Data: formation energy, density and lattice parameter a of crystals of space group P31m that contain tin

The table lists formation energy, density and lattice parameter a for 6 crystals of space group P31m that contain tin, calculated with SevenNet-l3i5 in SevenNet. Mean atomic masses are taken from the formulas, not from the calculations.

| crystal | formation energy (eV/atom) | density (g/cm³) | mean atomic mass (u) | a (Å) |
|---|---|---|---|---|
| SiSn5C6 | 0.621 | 6.365 | 57.81 | 6.056 |
| Si5SnC6 | -0.049 | 4.079 | 27.60 | 5.482 |
| Si6GeSn5 | 0.177 | 4.236 | 69.56 | 7.362 |
| PtSn2 | -0.356 | 10.210 | 144.17 | 6.624 |
| Si6Ge5Sn | 0.087 | 3.939 | 54.20 | 6.939 |
| Si6SnC5 | 0.274 | 3.710 | 28.94 | 5.639 |

As a tendency, lattice parameter a is larger in crystals whose mean atomic mass is higher. Against the tendency: mean atomic mass 57.81 u for SiSn5C6 and 54.20 u for Si6Ge5Sn, lattice parameter a 6.056 Å and 6.939 Å. The lattice parameter a of SiSn5C6 is thus smaller despite its higher mean atomic mass. The largest lattice parameter a belongs to Si6GeSn5, at 7.362 Å. The smallest belongs to Si5SnC6, at 5.482 Å. Crystals that contain carbon (3 of them) average 5.726 Å in lattice parameter a. The remaining crystals average 6.975 Å.